This table gives the volume per atom and density of 11 crystals of two elements. The values come from BLYP+D3 calculations run in VASP. Unlike the other columns, the mean atomic mass is fixed by the formula.

| crystal | volume per atom (Å³) | density (g/cm³) | mean atomic mass (u) |
|---|---|---|---|
| SiC (P6_3mc) | 10.6 | 3.1 | 20.0 |
| MgSi (P4/mmm) | 17.2 | 2.5 | 26.2 |
| Li2Se (antifluorite) | 16.5 | 3.1 | 31.0 |
| ZnS (wurtzite) | 19.8 | 4.1 | 48.7 |
| BeTe (zinc blende) | 22.9 | 5.0 | 68.3 |
| GaAs (zinc blende) | 24.1 | 5.0 | 72.3 |
| HfSi2 (Cmcm) | 16.4 | 7.9 | 78.2 |
| InAs (zinc blende) | 29.9 | 5.3 | 94.9 |
| TaSe2 (P6_3/mmc) | 23.0 | 8.1 | 113.0 |
| NdTe (zinc blende) | 47.9 | 4.7 | 135.9 |
| Au2Pb (cubic Laves) | 23.2 | 14.3 | 200.4 |

A higher density tends to go with a higher mean atomic mass. The rule does not hold for every pair. HfSi2 and NdTe form an exception. The density of HfSi2 is 7.9 g/cm³, against 4.7 g/cm³ for NdTe. The mean atomic mass of HfSi2 is 78.2 u, which is lower than the 135.9 u of NdTe. NdTe is less dense than HfSi2. Its atoms are heavier. Each atom of NdTe occupies 47.9 Å³, each atom of HfSi2 only 16.4 Å³. That difference in volume explains the density fully. The density ranges from 2.5 g/cm³ for MgSi to 14.3 g/cm³ for Au2Pb.